## Table: minimum optical phonon frequency, refractive index and minimum direct gap for crystals that contain indium

What follows are 9 crystals that contain indium with their minimum optical phonon frequency, refractive index and minimum direct gap. Every value comes from our own PBEsol calculations in VASP 6.6.1.

| crystal | structure | min. optical phonon at Γ (cm⁻¹) | long-wavelength refractive index | minimum direct gap (eV) |
|---|---|---|---|---|
| Ca2InSbO6 | P4/mmm | -136.93 | 2.086 | 2.18 |
| Sc2AlInN4 | I-4m2 | -115.04 | 2.932 | 1.50 |
| VInO4 | I4_1/amd | 34.57 | 2.200 | 2.53 |
| Sc3InO6 | Cm | 69.06 | 2.154 | 3.64 |
| LiInS2 | I-42d | 82.69 | 2.260 | 2.18 |
| Y2InN3 | P-3m1 | 96.33 | 3.023 | 1.92 |
| MgGaInO4 | R3m | 98.01 | 2.003 | 2.21 |
| ScGaIn2N4 | P-42m | 114.26 | 2.666 | 1.34 |
| Sc2InN3 | Immm | 135.21 | 3.087 | 1.57 |

On the whole, the minimum direct gap goes down as the refractive index goes up. Expect some exceptions. Take VInO4 (refractive index 2.200, minimum direct gap 2.53 eV) and Ca2InSbO6 (refractive index 2.086, minimum direct gap 2.18 eV). The first has the higher refractive index, but its minimum direct gap is larger, which goes against the trend.

Averaged over the 4 crystals that contain nitrogen, the refractive index is 2.927, compared with 2.141 for the remaining ones. The highest refractive index belongs to Sc2InN3, with 3.087, and the lowest refractive index to MgGaInO4, with 2.003. A negative number in this phonon table stands for an imaginary frequency. When one appears, the structure is not stable in this form.